This table gives energy above the bulk, mean nearest-neighbour distance and electron affinity for 15 sheets that contain sulfur. None of these values are measured. They come from r2SCAN+D3(BJ) calculations carried out in GPAW 26.7.0.

```
crystal,form,energy above the bulk (J/m²),mean nearest-neighbour distance (Å),electron affinity (eV)
Bi2S3,single layer,0.294,2.774,5.20
Sn4TeSe4S3,single layer,0.283,2.654,5.24
Sn2Se3S,single layer,0.288,2.642,5.20
Hf3Te2Se2S2,single layer,0.314,2.635,4.93
Sn2SeS3,single layer,0.281,2.586,5.15
SnS2,single layer,0.279,2.568,5.13
ZrS2,4 layers,0.354,2.562,5.34
Hf2SeS3,2 layers,0.332,2.560,5.11
SrBiS2F,single layer,0.574,2.547,4.16
InS,single layer,0.261,2.519,4.32
MoS2,2 layers,0.459,2.401,4.39
GeS2,single layer,0.288,2.236,4.02
ScAgP2S6,2 layers,0.301,2.161,4.15
SiS2,single layer,0.289,2.151,3.76
ZnPS3,2 layers,0.306,2.134,3.69
```

Crystals with a larger mean nearest-neighbour distance mostly have a larger electron affinity as well, though this is a tendency and not a strict rule. Hf3Te2Se2S2 and ZrS2 go against this trend. Hf3Te2Se2S2 has the larger mean nearest-neighbour distance of the two (2.635 Å against 2.562 Å), yet its electron affinity (4.93 eV) is smaller than that of ZrS2 (5.34 eV).

The mean electron affinity is 5.18 eV for the 4 crystals that contain tin and 4.46 eV for all others. With mean nearest-neighbour distances of 2.562 Å and 2.547 Å, ZrS2 and SrBiS2F are hardly different in this respect. Their electron affinities, 5.34 eV and 4.16 eV, are clearly apart.